Calculated electron affinity, ionisation energy and minimum direct gap of films with (110) faces

Here are the calculated electron affinity, ionisation energy and minimum direct gap of 9 films with (110) faces. Method: LDA, run in GPAW 26.7.0. Geometries were taken from an earlier relaxation with r2SCAN.

| crystal | crystal structure | film | electron affinity (eV) | ionisation energy (eV) | minimum direct gap (eV) |
|---|---|---|---|---|---|
| RbBr(110) | rock salt | 9.9 Å | 2.10 | 5.661 | 3.556 |
| Cs2PtH3F3(110) | Fmm2 | 12.4 Å | 3.33 | 5.590 | 2.258 |
| AlAs(110) | – | 12 Å, As at the surface | 4.37 | 5.392 | 1.595 |
| CsTlICl(110) | P4mm | 13.7 Å | 2.36 | 5.222 | 2.858 |
| CuI(110) | zinc blende | 19.0 Å | 3.63 | 4.899 | 1.274 |
| PbS(110) | rock salt | 8.3 Å | 3.62 | 4.842 | 1.329 |
| SnPbTe2(110) | P4/mmm | 6.4 Å | 3.71 | 4.513 | 0.798 |
| TiCoBi(110) | half-Heusler | 10.5 Å | 4.25 | 4.455 | 0.207 |
| C(110) | diamond | 13.8 Å, H-capped | 1.13 | 3.195 | 2.061 |

A larger electron affinity tends to go with a smaller minimum direct gap. The trend fails for AlAs(110) and CuI(110). AlAs(110) has the larger electron affinity of the two, 4.37 eV against 3.63 eV. Still, its minimum direct gap is larger, at 1.595 eV against 1.274 eV. CsTlICl(110) and C(110) break the trend too. The electron affinity is 2.36 eV for CsTlICl(110) and 1.13 eV for C(110), so it is larger for CsTlICl(110). The minimum direct gap is 2.858 eV for CsTlICl(110) and 2.061 eV for C(110), so CsTlICl(110)'s minimum direct gap is larger. The minimum direct gap is largest for RbBr(110), with 3.556 eV, and smallest for TiCoBi(110), with 0.207 eV.